### Table of work function, mean nearest-neighbour distance and density of states near the Fermi level for films with (100) faces that contain antimony

The table below lists work function, mean nearest-neighbour distance and density of states near the Fermi level for 13 films with (100) faces that contain antimony, calculated with PBEsol in the unnamed plane-wave code.

```
crystal,crystal structure,film,work function (eV),mean nearest-neighbour distance (Å),DOS within 0.2 eV of the Fermi level (states/eV per atom)
La2SbTe3(100),P4/nmm,6.6 Å,4.077,3.108,0.63
PaPbSb(100),–,"9 Å, Pb at the surface",3.891,3.067,2.00
AuSn2Sb2(100),Aea2,6.6 Å,4.273,2.736,0.59
SrCu2Sb2(100),P4/nmm,4.5 Å,3.888,2.652,0.40
InNiPdSb(100),–,"7 Å, In at the surface",4.512,2.542,0.44
Ga2Pd4PbSb(100),–,"7 Å, Pb at the surface",4.266,2.533,0.45
GaPd2Sb(100),–,"7 Å, Sb at the surface",4.633,2.517,0.44
InNi2AuPd2Sb2(100),–,"7 Å, Au at the surface",4.614,2.501,0.64
GaInNi2Pd2Sb2(100),–,"7 Å, Ga at the surface",4.609,2.484,0.44
Cu3SbSe4(100),I-42m,5.6 Å,5.164,2.390,0.47
Fe2SbAs3(100),–,"10 Å, Sb at the surface",4.433,2.343,0.66
Ga3Sb2N(100),I-4m2,5.8 Å,4.547,2.301,0.23
CoSbS(100),Pmn2_1,5.4 Å,4.829,2.198,0.89
```

The highest density of states near the Fermi level in the table belongs to PaPbSb(100) at 2.00 states/eV per atom, the lowest to Ga3Sb2N(100) at 0.23 states/eV per atom. Density of states near the Fermi level does not follow mean nearest-neighbour distance in any clear way across this table.